With PBE in CP2K, the density of states near the Fermi level and work function were calculated for 7 sheets that contain molybdenum. The results are listed in the table. Before these calculations, the structures had been relaxed with PBE+D3(BJ).

```
crystal            form  DOS within 0.2 eV of the Fermi level (states/eV per atom)  work function (eV)
WMoTe4         2 layers                                                        0.2                 4.3
W3MoTe7Se      2 layers                                                        0.2                 4.3
ReMoSe4        2 layers                                                        0.4                 4.2
ReMoS4         3 layers                                                        0.5                 4.4
NbMoS4     single layer                                                        0.5                 6.0
TaMoSe4        2 layers                                                        0.6                 5.4
NbMoSe4        2 layers                                                        0.6                 5.5
```

Crystals with a larger work function mostly have a higher density of states near the Fermi level as well. This is a tendency, not a strict rule. Against this tendency, the density of states near the Fermi level of NbMoS4 (0.5 states/eV per atom) is lower than that of TaMoSe4 (0.6 states/eV per atom), although NbMoS4 has a larger work function (6.0 eV against 5.4 eV).